With LDA in VASP 6.6.1, the substitution energy, change in volume per atom and maximum gap near the Fermi level were calculated for 8 phosphorus-doped crystals, and the table collects the results.

```
crystal  crystal structure                                                               defect  substitution energy (eV)  change in volume (%)  max. gap near the Fermi level (eV)
Na2SiO3             Cmc2_1                                            P-doped, cell of 36 atoms                      7.74                 5.538                                 2.3
SrCaO2                R-3m                                            P-doped, cell of 28 atoms                      7.34                 4.995                                 1.7
AlB5N6                  Cm                                            P-doped, cell of 48 atoms                      4.92                 3.439                                 3.9
Sn4SeS7                R3m                                            P-doped, cell of 24 atoms                      2.24                 0.204                                 0.3
GaInO3                 R3c                                            P-doped, cell of 40 atoms                      2.22                 0.194                                 1.2
CdSe           zinc blende                                            P-doped, cell of 32 atoms                      1.90                -0.938                                 0.4
ZnCdSeS               P3m1                                            P-doped, cell of 32 atoms                      1.71                -1.233                                 0.8
HfSeS                 P3m1  P-doped, +1.5% biaxial strain in the (0001) plane, cell of 27 atoms                      2.38                -1.619                                 0.4
```

At the extremes of change in volume per atom stand P-doped Na2SiO3 with 5.538 % and P-doped HfSeS with -1.619 %. On the whole, the change in volume per atom rises with the substitution energy, though not in every case. The tendency does not hold for P-doped HfSeS and P-doped GaInO3: the substitution energy of P-doped HfSeS is higher (2.38 eV against 2.22 eV), but its change in volume per atom, -1.619 %, is smaller than that of P-doped GaInO3, 0.194 %. Among the crystals, 4 contain selenium. Their mean change in volume per atom is -0.896 %, that of the others 3.542 %.